For 13 crystals that contain nitrogen, the table gives the density of states near the Fermi level, density and volume per atom obtained from PBEsol calculations in ABINIT. From the formula alone follows the mean atomic mass, which is therefore not a calculated quantity.

| crystal | structure | DOS within 0.2 eV of the Fermi level (states/eV per atom) | mean atomic mass (u) | density (g/cm³) | volume per atom (Å³) |
|---|---|---|---|---|---|
| Zr2N | CdI2 type | 1.0 | 65 | 6.810 | 15.968 |
| Ga3AsN2 | P3m1 | 0.1 | 52 | 5.885 | 14.677 |
| RbWN2F | P4/mmm | 0.3 | 63 | 7.819 | 13.435 |
| Nb2CN | P3m1 | 0.7 | 53 | 6.583 | 13.359 |
| WN | zinc blende | 0.9 | 99 | 13.317 | 12.335 |
| Zr3HfN4 | P-6m2 | 0.3 | 64 | 9.020 | 11.694 |
| ZrHf3N4 | P4/mmm | 0.3 | 85 | 12.346 | 11.478 |
| NbN | P-62m | 0.1 | 53 | 7.885 | 11.258 |
| V3N | P6_322 | 1.1 | 42 | 6.203 | 11.166 |
| TiNbN2 | P4/mmm | 0.5 | 42 | 7.035 | 9.961 |
| Ti5C2N3 | P-6m2 | 0.8 | 31 | 5.115 | 9.915 |
| TiN | rock salt | 0.4 | 31 | 5.529 | 9.290 |
| VN | NiAs type | 0.5 | 32 | 6.410 | 8.413 |

In this table, the density and the density of states near the Fermi level show no clear relation.